**Table of band gaps for crystals that contain bromine**

The table holds band gaps for 14 crystals that contain bromine. The values come from PBEsol calculations run in GPAW with local orbitals. All calculations use structures relaxed earlier with r2SCAN. The mean atomic mass is not a calculated result. It follows from the formula.

| crystal | structure | mean atomic mass (u) | band gap (eV) |
|---|---|---|---|
| TlPbBr3 | R-3c | 130.26 | 2.302 |
| CsSnIBr2 | P4/mmm | 107.67 | 0.270 |
| KAs4BrO6 | P6/mmm | 42.89 | 2.768 |
| Cs2SnPbBr6 | Fm-3m | 107.12 | 0.926 |
| CsPbBrCl2 | P4/mmm | 98.18 | 1.594 |
| TlPbBr3 | I4/mcm | 130.26 | 1.843 |
| CsPbBr2Cl | P4/mmm | 107.07 | 1.557 |
| Cs2SnPbBr2Cl4 | I4/mmm | 89.33 | 0.965 |
| RbYBr2Cl2 | R3m | 67.51 | 3.936 |
| NaSr2SiBr | P4mm | 61.24 | 0.000 |
| CsSnBr3 | cubic perovskite | 98.27 | 0.407 |
| CsSnI2Br | P4/mmm | 117.06 | 0.300 |
| Na2ZnBr4 | Pnma | 61.57 | 3.702 |
| CsPbBr3 | cubic perovskite | 115.96 | 1.526 |

Sorting by mean atomic mass gives no recognisable order in band gap.